**Computed formation energy, band gap and mean nearest-neighbour distance across crystals that contain selenium**

This table collects 11 crystals that contain selenium. Their formation energy, band gap and mean nearest-neighbour distance were calculated with SIESTA 5.4.2 at the RPBE level. Unlike the other columns, the mean atomic mass is worked out from the formula alone. Keep in mind that RPBE tends to give band gaps below the measured values.

| crystal | structure | formation energy (eV/atom) | band gap (eV) | mean nearest-neighbour distance (Å) | mean atomic mass (u) |
|---|---|---|---|---|---|
| SnSe | rock salt | −0.436 | 0.0 | 3.09 | 98.84 |
| CdPbTeSe | P3m1 | −0.477 | 0.7 | 2.87 | 131.55 |
| Mg2HgSe3 | P-3m1 | −0.934 | 0.3 | 2.83 | 81.02 |
| Hg4TeSe3 | P-43m | −0.388 | 0.0 | 2.75 | 145.86 |
| Pd3Bi2Se2 | C2/m | −0.350 | 0.0 | 2.64 | 127.88 |
| Cd3HgSe2S2 | P3m1 | −0.615 | 0.4 | 2.63 | 94.99 |
| Mg2ZnCd3Se5S | P3m1 | −0.839 | 1.1 | 2.63 | 73.18 |
| Pd3BiSbSe2 | C2/m | −0.354 | 0.0 | 2.62 | 115.42 |
| ZnCd3Se2S2 | P3m1 | −0.684 | 0.9 | 2.57 | 78.08 |
| NiAs2Se6 | P-31m | 0.149 | 0.0 | 2.55 | 75.82 |
| Al5AgSe8 | F-43m | −0.769 | 0.2 | 2.54 | 62.47 |

The formation energy mostly runs against the band gap: when the band gap is larger, the formation energy is usually lower. An example that goes the other way: the band gap of CdPbTeSe (0.7 eV) is larger than that of Al5AgSe8 (0.2 eV), and still CdPbTeSe has a higher formation energy, −0.477 eV/atom compared with −0.769 eV/atom. If you split the table, the 4 crystals that contain cadmium come to a mean band gap of 0.8 eV, compared with 0.1 eV for the rest.